Crystals of space group Fddd that contain selenium: calculated lattice parameter b, minimum direct gap and lattice parameter a

The following table summarizes the lattice parameter b, minimum direct gap and lattice parameter a calculated for 6 crystals of space group Fddd that contain selenium, where every calculation used PBE in VASP.

```
crystal,b (Å),minimum direct gap (eV),a (Å)
K2Li2GeSe4,13.8471,1.345,6.66
Na2SeO4,10.3512,3.372,6.20
K2Na2GeSe4,14.5186,1.461,7.39
K2Au2GeSe4,13.9861,1.306,6.51
K2Ag2GeSe4,14.1328,1.113,6.71
Rb2Pd3Se4,11.3352,1.007,6.47
```

- Of all entries, K2Na2GeSe4 shows the largest lattice parameter a, 7.39 Å, and Na2SeO4 the smallest, 6.20 Å.
- Across the table, the lattice parameter b generally follows the lattice parameter a: where the lattice parameter a is larger, the lattice parameter b is usually larger too.
- For K2Li2GeSe4 and K2Au2GeSe4 the tendency does not hold. With 6.66 Å, the lattice parameter a of K2Li2GeSe4 is larger than the 6.51 Å of K2Au2GeSe4, yet its lattice parameter b, 13.8471 Å, is smaller than 13.9861 Å.